The table below collects the minimum optical phonon frequency and elastic constant C13 of 13 crystals of three elements, all of which were calculated at the SevenNet-l3i5+D3(BJ) level with SevenNet.

| crystal | structure | min. optical phonon at Γ (cm⁻¹) | C13 (GPa) |
|---|---|---|---|
| MgSiO3 | R3c | 258.63 | 122 |
| YAl3O6 | R3 | 171.57 | 99 |
| ZnSiN2 | R3m | 166.15 | 110 |
| HfSiC2 | P3m1 | 138.70 | 146 |
| Al2CS | R3m | 134.60 | 43 |
| MgHgS2 | P3m1 | 47.83 | 39 |
| MgZnSe2 | R3m | 42.12 | 39 |
| La5AlO9 | R3 | 41.68 | 71 |
| Li3AgBr4 | R-3m | 35.73 | 24 |
| GaInSb2 | P3m1 | 33.56 | 28 |
| Ca4PdS6 | R-3c | 25.77 | 38 |
| GaInS2 | P-6m2 | 17.02 | 16 |
| Sn2I3Br | P3m1 | 13.55 | 8 |

In most of these crystals a higher elastic constant C13 is matched by a higher minimum optical phonon frequency, although this holds as a tendency rather than a rule. A counterexample is provided by HfSiC2, whose elastic constant C13 is higher than that of YAl3O6 (146 GPa against 99 GPa) while its minimum optical phonon frequency is lower (138.70 cm⁻¹ against 171.57 cm⁻¹).

The comparison of La5AlO9 with MgHgS2 also breaks the pattern: with 71 GPa against 39 GPa, La5AlO9 has the higher elastic constant C13 of the two, while its minimum optical phonon frequency (41.68 cm⁻¹) is lower than that of MgHgS2 (47.83 cm⁻¹). At one end of the range of elastic constants C13 stands HfSiC2 with 146 GPa, at the other Sn2I3Br with 8 GPa.